Using PET-MAD-S 1.6 in UPET 0.3.1, we calculated the mean nearest-neighbour distance and density of 8 crystals of three elements, and the results are listed below.

| crystal | structure | mean nearest-neighbour distance (Å) | density (g/cm³) |
|---|---|---|---|
| Mg2In2O5 | P6_3/mmc | 2.023 | 5.11 |
| CaTiO3 | I4/mcm | 2.041 | 4.04 |
| LiMgN | half-Heusler | 2.141 | 2.49 |
| MgZnSe2 | Cm | 2.486 | 4.19 |
| HfTi3Se8 | C2/m | 2.517 | 5.78 |
| Al2CuPt | P-3m1 | 2.549 | 8.02 |
| Cd2PbS3 | Imm2 | 2.586 | 5.16 |
| In3Cu2Ag5 | Pm | 2.725 | 9.12 |

- On the whole, mean nearest-neighbour distance and density go together here: where the mean nearest-neighbour distance is larger, the density is usually higher too.
- Counterexample: LiMgN, mean nearest-neighbour distance 2.141 Å, density 2.49 g/cm³, against Mg2In2O5, mean nearest-neighbour distance 2.023 Å, density 5.11 g/cm³. The mean nearest-neighbour distance is larger for LiMgN, the density lower.
- The table spans density values from 2.49 g/cm³ for LiMgN up to 9.12 g/cm³ for In3Cu2Ag5.